## Volume per atom and density of crystals of space group Fm-3m

The following table holds 8 crystals of space group Fm-3m. For each of them the volume per atom and density were calculated with PET-OMAD-S, and the program used was UPET 0.3.1.

| crystal | volume per atom (Å³) | density (g/cm³) |
|---|---|---|
| Sr3Li | 44.882 | 2.495 |
| Li3Cd | 17.695 | 3.126 |
| K2SeBr6 | 30.777 | 3.816 |
| Rb2SeBr6 | 31.885 | 4.220 |
| Cs2SeBr6 | 33.762 | 4.504 |
| Rb2InAgBr6 | 31.995 | 4.531 |
| Cs3Sb | 45.817 | 4.716 |
| NaW2O6 | 12.600 | 7.127 |

In this table, the density and the volume per atom show no clear relation to each other. We use the relation density = mean atomic mass / volume per atom. Taking the mass in u and the volume in Å³, we multiply by 1.6605 to express the density in g/cm³. Consider the series K2SeBr6 3.816 g/cm³, Rb2SeBr6 4.220 g/cm³, Cs2SeBr6 4.504 g/cm³. Here one element is replaced by the next one down its group, and each time the density increases. Of all the crystals in the table, NaW2O6 has the highest density, 7.127 g/cm³, and Sr3Li the lowest, 2.495 g/cm³.